We report the substitution energy, density of states near the Fermi level and distance to the site's neighbours of 9 point defects in crystals that contain nickel, calculated at the PBE level with VASP.

```
crystal      crystal structure                      defect  substitution energy (eV)  DOS within 0.4 eV of the Fermi level (states/eV per atom)  mean distance to neighbours (Å)
Co3NiSi8                 Pm-3m  Al-doped, cell of 24 atoms                       0.0                                                        0.3                            2.381
NiSi2                 fluorite  Al-doped, cell of 24 atoms                      -0.7                                                        0.3                            2.397
CrNiAs                   P-62m  Zn-doped, cell of 27 atoms                       1.1                                                        0.6                            2.476
AlNi                 CsCl type  Co-doped, cell of 32 atoms                       0.2                                                        0.5                            2.496
AlNiAg                    I4mm  Zn-doped, cell of 27 atoms                       0.6                                                        0.4                            2.636
CoNiSi4                   R-3m  Sn-doped, cell of 24 atoms                       1.7                                                        0.2                            2.641
LaNi2              cubic Laves  Pt-doped, cell of 24 atoms                      -1.3                                                        0.7                            2.668
ZrNi                      Cmcm  Hf-doped, cell of 24 atoms                      -0.1                                                        0.8                            2.706
Ti3Co2NiSi3               Amm2  Hf-doped, cell of 36 atoms                       0.1                                                        0.8                            2.864
```

Where the density of states near the Fermi level is higher, the distance to the site's neighbours is usually larger too. This does not hold for Zn-doped CrNiAs and Sn-doped CoNiSi4: Zn-doped CrNiAs has the higher density of states near the Fermi level (0.6 states/eV per atom against 0.2 states/eV per atom), but its distance to the site's neighbours is smaller (2.476 Å against 2.641 Å). We find the smallest distance to the site's neighbours for Al-doped Co3NiSi8, 2.381 Å, and the largest for Hf-doped Ti3Co2NiSi3, 2.864 Å.